For 12 crystals of space group R-3c, the Debye temperature, elastic constant C44, Poisson's ratio and shear modulus given here come from MACE-MPA-0 calculations run in MACE.

```
crystal    elastic Debye temperature (K)  C44 (GPa)  Poisson's ratio  shear modulus (GPa)
ZnCS3                             297.98         14           0.3683                17.45
ScBS3                             425.72         29           0.3196                30.69
Cu5W                              314.62         42           0.3691                52.41
CuBiO3                            291.60         43           0.3127                33.60
Sr3CaPtO6                         391.87         52           0.2800                51.04
LuScO3                            413.14         59           0.3146                57.45
ScBO3                             725.49         65           0.2847                75.64
NbCuO3                            468.30         66           0.3622                58.55
V2O3                              552.59         67           0.3534                61.60
Ga2O3                             566.77         71           0.3122                83.78
HfZnO3                            476.49         92           0.2986                86.80
AlBO3                             996.89         95           0.2519               128.21
```

As a rule, though not strictly, shear moduli and Debye temperatures rise together in this table. Compare Cu5W with ScBS3: the shear modulus is 52.41 GPa against 30.69 GPa, while the Debye temperature is 314.62 K against 425.72 K, so the Debye temperature of Cu5W is lower despite its higher shear modulus.

The comparison of HfZnO3 with ScBO3 gives one more exception. Although HfZnO3 has the higher shear modulus of the two, 86.80 GPa against 75.64 GPa, its Debye temperature of 476.49 K is lower than the 725.49 K found for ScBO3. For the 3 crystals that contain boron, the mean Debye temperature comes to 716.03 K, while the other crystals give 419.26 K. The Debye temperature ranges from 291.60 K for CuBiO3 to 996.89 K for AlBO3.